# Poisson's ratio, lattice parameter a, elastic constant C44 and elastic constant C12 computed for crystals with the rock-salt structure

Here are 15 crystals with the rock-salt structure with their Poisson's ratio, lattice parameter a, elastic constant C44 and elastic constant C12. The values were calculated with PET-OMAD-S, using UPET 0.3.1.

<table>
<tr><th>crystal</th><th>Poisson's ratio</th><th>a (Å)</th><th>C44 (GPa)</th><th>C12 (GPa)</th></tr>
<tr><td>AgCl</td><td>0.43</td><td>5.45</td><td>5</td><td>42.50</td></tr>
<tr><td>PdSe</td><td>0.40</td><td>5.19</td><td>6</td><td>56.01</td></tr>
<tr><td>AgI</td><td>0.37</td><td>5.99</td><td>9</td><td>29.22</td></tr>
<tr><td>SnPb</td><td>0.36</td><td>6.23</td><td>5</td><td>16.18</td></tr>
<tr><td>CsF</td><td>0.31</td><td>5.95</td><td>8</td><td>14.83</td></tr>
<tr><td>NbC</td><td>0.28</td><td>4.45</td><td>101</td><td>129.47</td></tr>
<tr><td>TaC</td><td>0.28</td><td>4.44</td><td>108</td><td>129.28</td></tr>
<tr><td>RbF</td><td>0.28</td><td>5.61</td><td>11</td><td>13.38</td></tr>
<tr><td>TiAs</td><td>0.27</td><td>5.12</td><td>42</td><td>40.74</td></tr>
<tr><td>TiC</td><td>0.26</td><td>4.29</td><td>134</td><td>143.81</td></tr>
<tr><td>InN</td><td>0.26</td><td>4.65</td><td>122</td><td>122.70</td></tr>
<tr><td>CaS</td><td>0.23</td><td>5.63</td><td>33</td><td>25.07</td></tr>
<tr><td>LiI</td><td>0.22</td><td>5.90</td><td>15</td><td>11.52</td></tr>
<tr><td>KH</td><td>0.20</td><td>5.61</td><td>10</td><td>5.63</td></tr>
<tr><td>SiC</td><td>0.10</td><td>4.04</td><td>352</td><td>122.39</td></tr>
</table>

The Poisson's ratio is highest for AgCl (0.43) and lowest for SiC (0.10). As a rough guide, the crystals whose Poisson's ratio is higher are mostly the ones whose elastic constant C44 is lower. An example that does not fit is TaC, whose Poisson's ratio of 0.28 is higher than the 0.20 of KH, while its elastic constant C44, at 108 GPa, is higher than the 10 GPa of KH. Averaged over the 4 crystals that contain carbon, the Poisson's ratio is 0.23. For the remaining crystals the mean is 0.30.